### Calculated density, volume per atom and minimum direct gap for crystals that contain lead

What follows is a table of 13 crystals that contain lead. The density, volume per atom and minimum direct gap in it were calculated at the PBEsol level with VASP 6.6.1. The mean atomic mass isn't a calculated result. It follows directly from the chemical formula.

| crystal | structure | mean atomic mass (u) | density (g/cm³) | volume per atom (Å³) | minimum direct gap (eV) |
|---|---|---|---|---|---|
| Pb2TeSe | R3m | 155 | 6.473 | 39.825 | 1.06 |
| GePb4Te4Se | R3m | 149 | 8.030 | 30.830 | 0.48 |
| Pb2TeS | Pm | 144 | 7.719 | 30.872 | 0.48 |
| Pb5Se4S | Immm | 138 | 8.248 | 27.861 | 0.17 |
| CdPb5Se6 | C2/m | 135 | 8.190 | 27.410 | 0.62 |
| MgPb2SeS2 | I4/mmm | 97 | 6.686 | 24.082 | 1.06 |
| TaGaPb2N4 | P4mm | 90 | 10.207 | 14.664 | 0.78 |
| SrHf2PbO6 | I-42m | 75 | 9.168 | 13.544 | 3.44 |
| BaZrHfPbO6 | I-4 | 71 | 8.327 | 14.163 | 3.42 |
| Ti2SnPb3O9 | Cm | 65 | 8.451 | 12.838 | 2.60 |
| Sr2ZrPbO6 | Fm-3m | 57 | 6.496 | 14.561 | 2.74 |
| Zr7Pb2O16 | R-3 | 52 | 6.827 | 12.734 | 3.53 |
| MgFePbH6 | F-43m | 33 | 5.947 | 9.103 | 0.57 |

There is a general tendency for the volume per atom to be larger when the mean atomic mass is higher, but it is a tendency, not a strict rule. SrHf2PbO6 and Sr2ZrPbO6 go against the trend. The mean atomic mass is higher for SrHf2PbO6 (75 u versus 57 u), but the volume per atom of SrHf2PbO6 (13.544 Å³) is smaller than that of Sr2ZrPbO6 (14.561 Å³). In this set, Pb2TeSe has the largest volume per atom, 39.825 Å³, and MgFePbH6 the smallest, 9.103 Å³. The 3 crystals that contain tellurium have a mean volume per atom of 33.842 Å³, and the rest have a mean of 17.096 Å³.

Bear in mind that some of these crystals exist only on paper, and calculations of this kind cannot tell whether all of them can be made.